## Crystals that contain rhodium: shear modulus and bulk modulus

Set: 11 crystals that contain rhodium. Quantities: shear modulus and bulk modulus. Source: PET-OMat-S calculations in UPET. The mean atomic mass was not computed in these runs. It is set by the composition.

```
crystal,shear modulus (GPa),bulk modulus (GPa),mean atomic mass (u)
RhRu9 (P-6m2),167,289.4,101
CoNi2RhRu (Cm),104,198.3,76
Co3RhRu (Cm),110,109.2,76
Ni2Rh (CdI2 type),107,210.9,73
ZnRhP2 (R3m),5,88.3,58
FeCuRh2F12 (P-1),28,36.2,35
Co9RhIr2 (P-62m),108,198.5,85
TaRh6W (P4/mmm),148,261.1,123
Zr2Rh3Mo (R-3m),69,191.2,98
Ni2AgRh (P3m1),59,163.6,82
Al2CuRh (Heusler),51,151.6,55
```

The bulk modulus spans from 36.2 GPa for FeCuRh2F12 to 289.4 GPa for RhRu9. In most cases, where the bulk modulus is higher, the shear modulus is higher. CoNi2RhRu goes against this. Its bulk modulus is higher than that of Co3RhRu (198.3 GPa against 109.2 GPa). Yet its shear modulus is lower (104 GPa against 110 GPa).